**Band gap, lattice parameter c and mean nearest-neighbour distance in crystals of the CdI2 type, calculated values**

Values of band gap, lattice parameter c and mean nearest-neighbour distance for 12 crystals of the CdI2 type. They were calculated in VASP with PBE+rVV10L. The mean atomic mass is given for reference. It follows directly from the formula.

<table>
<tr><th>crystal</th><th>mean atomic mass (u)</th><th>band gap (eV)</th><th>c (Å)</th><th>mean nearest-neighbour distance (Å)</th></tr>
<tr><td>PtSe2</td><td>118</td><td>0.000</td><td>5.016</td><td>2.5372</td></tr>
<tr><td>RhTe2</td><td>119</td><td>0.000</td><td>5.388</td><td>2.6608</td></tr>
<tr><td>Nb2C</td><td>66</td><td>0.000</td><td>4.974</td><td>2.1936</td></tr>
<tr><td>TiSe2</td><td>69</td><td>0.000</td><td>6.062</td><td>2.5583</td></tr>
<tr><td>MgCl2</td><td>32</td><td>5.442</td><td>6.012</td><td>2.5136</td></tr>
<tr><td>MoSe2</td><td>85</td><td>0.000</td><td>6.695</td><td>2.5588</td></tr>
<tr><td>ZrSe2</td><td>83</td><td>0.219</td><td>6.233</td><td>2.6999</td></tr>
<tr><td>MgBr2</td><td>61</td><td>4.264</td><td>6.423</td><td>2.6866</td></tr>
<tr><td>HfSe2</td><td>112</td><td>0.378</td><td>6.277</td><td>2.6793</td></tr>
<tr><td>MgI2</td><td>93</td><td>3.494</td><td>6.991</td><td>2.9322</td></tr>
<tr><td>SnS2</td><td>61</td><td>1.380</td><td>6.032</td><td>2.5929</td></tr>
<tr><td>HfTe2</td><td>145</td><td>0.000</td><td>6.727</td><td>2.8880</td></tr>
</table>

A larger lattice parameter c mostly goes with a larger mean nearest-neighbour distance in this table. Compare TiSe2 with RhTe2. TiSe2 has the larger lattice parameter c (6.062 Å against 5.388 Å), but its mean nearest-neighbour distance is smaller (2.5583 Å against 2.6608 Å). Mean nearest-neighbour distance ranges from 2.1936 Å for Nb2C to 2.9322 Å for MgI2. For TiSe2 2.5583 Å, ZrSe2 2.6999 Å, HfSe2 2.6793 Å, only one element differs, going down its group. The mean nearest-neighbour distance is not monotonic along the series.